**Maximum gap near the Fermi level, distance to the site's neighbours and change in volume per atom for a set of point defects in crystals that contain phosphorus**

We start with a table of 14 point defects in crystals that contain phosphorus. Its columns show the maximum gap near the Fermi level, distance to the site's neighbours and change in volume per atom, each calculated with the unnamed code at the r2SCAN level.

| crystal | crystal structure | defect | max. gap near the Fermi level (eV) | mean distance to neighbours (Å) | change in volume (%) |
|---|---|---|---|---|---|
| CdGeP2 | I-42d | Co-doped, cell of 32 atoms | 0.2 | 2.175 | -1.528 |
| InP | wurtzite | Pb-doped, cell of 36 atoms | 0.4 | 2.708 | 1.313 |
| Sr2ZnBiP | P2_1/m | Sn-doped, cell of 30 atoms | 0.4 | 2.642 | -0.188 |
| Cd2Sn2AsP3 | C2 | In-doped, cell of 32 atoms | 0.4 | 2.606 | 1.052 |
| Ga4SbAsP2 | Amm2 | Ge-doped, cell of 32 atoms | 0.5 | 2.453 | -0.035 |
| Al2GaAsP2 | I-4m2 | 25% Pb | 0.6 | 2.720 | 6.915 |
| MgSiP2 | I-42d | Ge-doped, cell of 40 atoms | 0.7 | 2.362 | 0.944 |
| BaCuSi2P3 | P2_1/m | Sr-doped, cell of 42 atoms | 0.8 | 3.358 | -1.077 |
| CdSnP2 | I-42d | Ga-doped, cell of 40 atoms | 0.9 | 2.378 | -1.314 |
| SrCaZn4P4 | C2/m | Ag-doped, cell of 30 atoms | 1.0 | 2.542 | 0.629 |
| Ga2InP3 | Cm | As-doped, −3.6% biaxial strain in the (11-20) plane, cell of 24 atoms | 1.1 | 2.470 | 0.545 |
| AlGaInAsP2 | Cm | Te-doped, cell of 36 atoms | 1.3 | 2.740 | 2.672 |
| Mg2Si2AsP3 | C2 | Bi-doped, cell of 64 atoms | 1.4 | 2.695 | 1.013 |
| AlGa2In2P5 | Cm | Sn-doped, cell of 30 atoms | 1.5 | 2.577 | 0.522 |

The largest maximum gap near the Fermi level in this table is that of Sn-doped AlGa2In2P5, 1.5 eV, while the smallest is that of Co-doped CdGeP2, 0.2 eV. If you compare the maximum gap near the Fermi level with the distance to the site's neighbours, you will not find any clear pattern here.